**The density, net spin moment per atom and volume per atom of crystals that contain iron**

Below are calculated values of the density, net spin moment per atom and volume per atom for 16 crystals that contain iron. The method is PBEsol, and the program is VASP. The mean atomic mass follows directly from the formula. No calculation is needed for it.

| crystal | density (g/cm³) | mean atomic mass (u) | net moment per atom (μB) | volume per atom (Å³) |
|---|---|---|---|---|
| Fe2CoNi4Pd (P4/mmm) | 9.49 | 63.98 | 1.272 | 11.20 |
| MnFe2Ni9 (P-3m1) | 9.01 | 57.91 | 1.190 | 10.68 |
| AlIn2Fe3Co6 (Immm) | 8.82 | 64.81 | 1.258 | 12.20 |
| Fe5Ni4 (I4/mmm) | 8.79 | 57.11 | 1.617 | 10.79 |
| TlFeNiTe2 (I-4m2) | 8.54 | 114.82 | 0.490 | 22.31 |
| GaFe3 (P6_3/mmc) | 8.53 | 59.31 | 1.585 | 11.55 |
| Fe13Ni3 (P4/mmm) | 8.48 | 56.38 | 2.122 | 11.04 |
| TlFe3Te3 (P6_3/m) | 8.27 | 107.82 | 0.870 | 21.64 |
| TiGaFe2 (Heusler) | 8.01 | 57.32 | 0.217 | 11.89 |
| Ti2FeMo (P2/m) | 7.38 | 61.88 | 0.000 | 13.93 |
| CeFePO (P4/nmm) | 7.06 | 60.73 | 0.103 | 14.28 |
| BaFeTeS (Pmm2) | 5.72 | 88.21 | 0.701 | 25.59 |
| SrTiFe2O6 (R3) | 5.17 | 34.32 | 0.000 | 11.03 |
| FeF3 (R-3c) | 3.59 | 28.21 | 0.000 | 13.04 |
| Ca3FeN3 (P6_3/m) | 3.36 | 31.16 | 0.000 | 15.41 |
| K3NaFeCl6 (R-3m) | 2.19 | 37.17 | 0.364 | 28.18 |

At the top of the range in density stands Fe2CoNi4Pd, with 9.49 g/cm³. At the bottom stands K3NaFeCl6, with 2.19 g/cm³. The table shows a link between the two properties. A higher density mostly comes with a larger net spin moment per atom. MnFe2Ni9 does not fit the pattern when set beside Fe13Ni3. Its density is higher (9.01 g/cm³ against 8.48 g/cm³). Its net spin moment per atom is smaller (1.190 μB against 2.122 μB). If only the 5 crystals that contain nickel are counted, the mean density is 8.86 g/cm³. The other crystals give a mean of 6.19 g/cm³.